**Crystals of space group P4mm that contain rhodium: lattice parameter a and formation energy**

Below are 14 crystals of space group P4mm that contain rhodium. Their lattice parameter a and formation energy were calculated with PBEsol. The program was the unnamed code.

| crystal | a (Å) | formation energy (eV/atom) |
|---|---|---|
| TiAlCuRh | 2.9107 | -0.57 |
| Co2NiCu8Ag4Rh | 3.8185 | 0.23 |
| Nb2Al5Cu2Rh5 | 2.9155 | -0.70 |
| CuRhMo2 | 3.1683 | 0.13 |
| NbCuRhRu | 3.1473 | -0.20 |
| Ti2CuRh | 3.1116 | -0.37 |
| TiCuRhW | 3.1225 | -0.15 |
| Ag3Rh3Sb2 | 4.0227 | -0.06 |
| Ti2Al5Cu2Rh5 | 2.9439 | -0.78 |
| Ti2Al5Ni2Rh5 | 2.9169 | -0.88 |
| TiNbAl5Cu2Rh5 | 2.9214 | -0.73 |
| NbAlRhRu | 2.9920 | -0.62 |
| Al3CoNiRh | 2.9096 | -0.78 |
| Ti2Al5Co2Rh5 | 2.9435 | -0.87 |

The largest lattice parameter a in the table belongs to Ag3Rh3Sb2, at 4.0227 Å. The smallest belongs to Al3CoNiRh, at 2.9096 Å. As a rule, a larger lattice parameter a goes with a higher formation energy in this table. Compare Ti2Al5Cu2Rh5 with TiAlCuRh. Ti2Al5Cu2Rh5 has a lattice parameter a of 2.9439 Å, TiAlCuRh one of 2.9107 Å. Still, Ti2Al5Cu2Rh5 has a lower formation energy, with -0.78 eV/atom against -0.57 eV/atom. Split the table into two groups. The 8 crystals that contain aluminium have a mean lattice parameter a of 2.9317 Å. The rest have a mean of 3.3985 Å. These calculations do not settle whether each crystal can be made. Several may exist only on paper.